**Films with (100) faces: computed net spin moment per atom and surface energy**

We calculated the net spin moment per atom and surface energy of 7 films with (100) faces. The method was PBEsol, and the program was VASP 6.6.1. The results are in the table.

| crystal | crystal structure | film | net moment per atom (μB) | surface energy (J/m²) |
|---|---|---|---|---|
| VGeO4(100) | Cmmm | 6.3 Å | 0.2 | 0.60 |
| KMnCuS2(100) | I-4m2 | 5.8 Å | 0.9 | 0.66 |
| CeAgSb2(100) | P4/nmm | 4.4 Å | 0.2 | 1.01 |
| GdNiSi(100) | P4/nmm | 8.0 Å | 2.4 | 1.50 |
| MgMnGe(100) | P4/nmm | 5.7 Å | 0.8 | 1.50 |
| Co6Ir(100) | C2/m | 4.1 Å | 1.5 | 2.58 |
| Fe2Ni3(100) | C2/m | 10.7 Å | 1.5 | 2.73 |

Surface energy and net spin moment per atom tended to rise together. A higher surface energy usually came with a larger net spin moment per atom. Co6Ir(100) went against this. Its surface energy was higher than that of GdNiSi(100) (2.58 J/m² against 1.50 J/m²). Yet its net spin moment per atom was smaller: 1.5 μB against 2.4 μB.